The density of states near the Fermi level and maximum atomic spin moment of crystals that contain nitrogen

The table below lists the density of states near the Fermi level and maximum atomic spin moment of 11 crystals that contain nitrogen. All values were calculated with PBEsol in VASP. The crystal structures themselves come from an earlier relaxation with PBE, a separate method.

| crystal | structure | DOS within 0.2 eV of the Fermi level (states/eV per atom) | max. spin moment of an atom (μB) |
|---|---|---|---|
| Nb4VN5 | C2/m | 0.51 | 0.0 |
| SrFeNO2 | P4/mmm | 0.45 | 2.1 |
| Mn2In2N3Cl3 | P-6m2 | 0.18 | 3.8 |
| CoNi3N | R3m | 1.09 | 0.3 |
| HfTa2CrN4 | P3m1 | 0.50 | 1.7 |
| TiMoN2 | P3m1 | 0.43 | 0.5 |
| Co4N | Pm-3m | 1.37 | 1.9 |
| VCo3N | Pm-3m | 1.15 | 1.3 |
| Mn3CoN | R3m | 1.49 | 1.3 |
| SrFeC2N | P4/mmm | 0.80 | 0.4 |
| Fe2Ni2N | P4/mmm | 0.91 | 3.1 |

If you compare the density of states near the Fermi level with the maximum atomic spin moment, no clear pattern shows up in this table. Of all the crystals in the table, Mn2In2N3Cl3 has the largest maximum atomic spin moment, 3.8 μB, and Nb4VN5 has the smallest, 0.0 μB.